**Calculated substitution energy, change in volume per atom and distance to the site's neighbours of germanium-doped crystals that contain carbon**

The table lists the substitution energy, change in volume per atom and distance to the site's neighbours of 6 germanium-doped crystals that contain carbon, calculated with r2SCAN+rVV10 in the unnamed plane-wave code.

| crystal | crystal structure | defect | substitution energy (eV) | change in volume (%) | mean distance to neighbours (Å) |
|---|---|---|---|---|---|
| Y2C3N6 | C2/m | Ge-doped, cell of 33 atoms | 6.0 | 5.3 | 1.7483 |
| MnCN2 | R-3m | Ge-doped, cell of 32 atoms | 5.0 | 5.0 | 1.7809 |
| ZnCN2 | I-42d | Ge-doped, cell of 32 atoms | 4.1 | 6.0 | 1.8537 |
| SiC | P6_3mc | Ge-doped, cell of 32 atoms | 1.4 | 0.9 | 1.9500 |
| Nb2Si3C5 | P3m1 | Ge-doped, cell of 40 atoms | 3.0 | 2.6 | 2.3921 |
| ZrHfC2 | R-3m | Ge-doped, cell of 64 atoms | 3.1 | 1.7 | 2.4942 |

Of the crystals in the table, Ge-doped ZrHfC2 has the largest distance to the site's neighbours (2.4942 Å) and Ge-doped Y2C3N6 the smallest distance to the site's neighbours (1.7483 Å). In general, the distance to the site's neighbours is smaller where the substitution energy is higher. One deviation concerns Ge-doped ZrHfC2 and Ge-doped SiC: with 3.1 eV against 1.4 eV, Ge-doped ZrHfC2 has the higher substitution energy, yet its distance to the site's neighbours, 2.4942 Å, is larger than the 1.9500 Å of Ge-doped SiC. Only neutral defects are considered, with the pure elements as reservoirs for the exchanged atoms.